Unnamed-code calculations with PBEsol supplied the mean nearest-neighbour distance, maximum atomic spin moment, work function and surface energy of the 8 films that contain europium tabulated below.

```json
[
  {"crystal": "EuMnCoAs2(100)", "crystal structure": "I-4m2", "film": "5.9 Å", "mean nearest-neighbour distance (Å)": 2.4361, "max. spin moment of an atom (μB)": 6.80, "work function (eV)": 3.8, "surface energy (J/m²)": 1.537},
  {"crystal": "EuFe2As2(101)", "crystal structure": "I4/mmm", "film": "3.7 Å", "mean nearest-neighbour distance (Å)": 2.4178, "max. spin moment of an atom (μB)": 6.64, "work function (eV)": 4.5, "surface energy (J/m²)": 1.398},
  {"crystal": "EuZn2P2(11-20)", "crystal structure": "P-3m1", "film": "6.0 Å", "mean nearest-neighbour distance (Å)": 2.4741, "max. spin moment of an atom (μB)": 6.76, "work function (eV)": 3.5, "surface energy (J/m²)": 0.942},
  {"crystal": "EuCd2As2(0001)", "crystal structure": "P-3m1", "film": "21.3 Å", "mean nearest-neighbour distance (Å)": 2.7469, "max. spin moment of an atom (μB)": 6.77, "work function (eV)": 3.4, "surface energy (J/m²)": 0.537},
  {"crystal": "EuB6(110)", "crystal structure": "Pm-3m", "film": "14.6 Å", "mean nearest-neighbour distance (Å)": 1.8478, "max. spin moment of an atom (μB)": 6.64, "work function (eV)": 5.0, "surface energy (J/m²)": 3.154},
  {"crystal": "EuIn2Bi2(10-10)", "crystal structure": "P-3m1", "film": "9.2 Å", "mean nearest-neighbour distance (Å)": 3.0515, "max. spin moment of an atom (μB)": 6.82, "work function (eV)": 4.1, "surface energy (J/m²)": 0.545},
  {"crystal": "EuO(001)", "crystal structure": "rock salt", "film": "9.9 Å", "mean nearest-neighbour distance (Å)": 2.3956, "max. spin moment of an atom (μB)": 6.52, "work function (eV)": 2.2, "surface energy (J/m²)": 0.715},
  {"crystal": "EuAl2GaAs(11-20)", "crystal structure": "P3m1", "film": "4.2 Å", "mean nearest-neighbour distance (Å)": 2.6162, "max. spin moment of an atom (μB)": 6.76, "work function (eV)": 3.7, "surface energy (J/m²)": 0.844}
]
```

The maximum atomic spin moment ranges from 6.52 μB for EuO(001) to 6.82 μB for EuIn2Bi2(10-10). Crystals with a larger mean nearest-neighbour distance tend to have a larger maximum atomic spin moment as well. Against the trend, EuAl2GaAs(11-20) combines a larger mean nearest-neighbour distance than EuMnCoAs2(100) (2.6162 Å versus 2.4361 Å) with a smaller maximum atomic spin moment (6.76 μB versus 6.80 μB).